### Calculated elastic constant C13, elastic constant C11, band gap and elastic constant C12 of crystals of space group P3m1

The table lists the elastic constant C13, elastic constant C11, band gap and elastic constant C12 of 12 crystals of space group P3m1, calculated with PBE+D3(BJ) in the unnamed plane-wave code.

| crystal | C13 (GPa) | C11 (GPa) | band gap (eV) | C12 (GPa) |
|---|---|---|---|---|
| Ta3NbSeS7 | 12.18 | 195 | 0.000 | 63.71 |
| W2Mo2TeSe7 | 13.43 | 187 | 0.529 | 37.27 |
| Mo4Te3Se4S | 14.13 | 170 | 0.000 | 36.20 |
| Mo2Te3Se | 15.26 | 146 | 0.449 | 32.01 |
| Hf3SeS5 | 8.18 | 140 | 0.437 | 25.68 |
| Hf2SeS3 | 8.25 | 137 | 0.474 | 25.49 |
| TiAsCl | 9.75 | 104 | 0.520 | 24.13 |
| Nb2Te3Se | 13.47 | 96 | 0.000 | 40.09 |
| ScInGeS | 19.26 | 85 | 0.000 | 55.39 |
| NbWTeS3 | 22.70 | 78 | 0.000 | 91.35 |
| Zn2BrCl3 | 7.77 | 71 | 3.219 | 30.97 |
| In2SeS | 13.43 | 68 | 0.499 | 23.37 |

A higher elastic constant C12 mostly goes with a smaller band gap. W2Mo2TeSe7 departs from this trend: its elastic constant C12 of 37.27 GPa exceeds the 25.68 GPa of Hf3SeS5, yet its band gap of 0.529 eV is larger than the 0.437 eV of Hf3SeS5.

The band gaps given here, computed with PBE+D3(BJ), are expected to lie below measured values. Whether each of these crystals can actually be made is not addressed by such calculations. Some are known only as hypothetical structures.